# A table of films that contain cadmium with their electron affinity, ionisation energy and band gap

The values in the table were not taken from experiment but calculated with PBE in GPAW 26.7.0: they gave the electron affinity, ionisation energy and band gap of 10 films that contain cadmium. The structures used here had first been relaxed with a different method, PBEsol.

| crystal | crystal structure | film | electron affinity (eV) | ionisation energy (eV) | band gap (eV) |
|---|---|---|---|---|---|
| CdGeAs2(110) | I-42d | 16.8 Å | 4.349 | 4.9 | 0.6 |
| Cd3TeSe2(10-10) | – | 11 Å, Te at the surface | 4.187 | 5.0 | 0.8 |
| Cd3Se2S(10-10) | – | 11 Å, S at the surface | 4.560 | 5.9 | 1.3 |
| Zn5Cd3Sn2O10(11-20) | – | 8 Å, Sn at the surface | 3.969 | 5.4 | 1.4 |
| CdGeSnO4(010) | – | 10 Å, Ge at the surface | 4.434 | 5.9 | 1.5 |
| Zn2CdSe3(10-10) | P6_3mc | 7.1 Å | 3.980 | 5.6 | 1.6 |
| CdHgTeS(11-20) | P3m1 | 4.4 Å | 3.682 | 5.5 | 1.9 |
| ZnCd3HgTe5(010) | Cm | 4.5 Å | 3.102 | 5.2 | 2.1 |
| CdZnS2(11-20) | R3m | 3.9 Å | 3.426 | 6.0 | 2.6 |
| CdBiBrO2(010) | P2_1/m | 8.4 Å | 3.399 | 6.3 | 2.9 |

The band gap was largest for CdBiBrO2(010) and smallest for CdGeAs2(110), with values of 2.9 eV and 0.6 eV. When the crystals were compared by electron affinity and by band gap, a larger electron affinity was mostly matched by a smaller band gap. One exception was Cd3Se2S(10-10). Its electron affinity of 4.560 eV was larger than the 4.349 eV of CdGeAs2(110), but its band gap of 1.3 eV was larger than the 0.6 eV of CdGeAs2(110).